The table lists the minimum direct gaps of 14 crystals that contain bromine, calculated with SCAN in VASP. Geometries were relaxed with r2SCAN before the runs reported here. Mean atomic mass is set by the formula alone and is not a calculated quantity.

```
crystal               minimum direct gap (eV)  mean atomic mass (u)
Cu3AgBr4 (P-43m)                        0.733                  77.3
Cs4CdPb3Br12 (Im-3m)                    2.733                 111.2
LaScBr4Cl2 (Pm)                         2.809                  71.8
Rb2SeBr6 (Fm-3m)                        2.283                  81.0
Tl2SeBr6 (Fm-3m)                        2.218                 107.5
Rb3SbBr6 (Fm-3m)                        3.100                  85.8
Cs2SnBr6 (Fm-3m)                        1.773                  96.0
Cs2LiLaBr6 (Fm-3m)                      4.498                  89.1
K2HBrO (P2_1/m)                         4.208                  35.0
Rb2PdBr6 (Fm-3m)                        0.775                  84.1
Ag2SeBr6 (Fm-3m)                        1.407                  86.0
K2SeBr6 (Fm-3m)                         2.247                  70.7
K2SnBr6 (Fm-3m)                         1.535                  75.1
NaAuBr2 (R-3m)                          1.291                  94.9
```

In this table, mean atomic mass and minimum direct gap show no clear relation.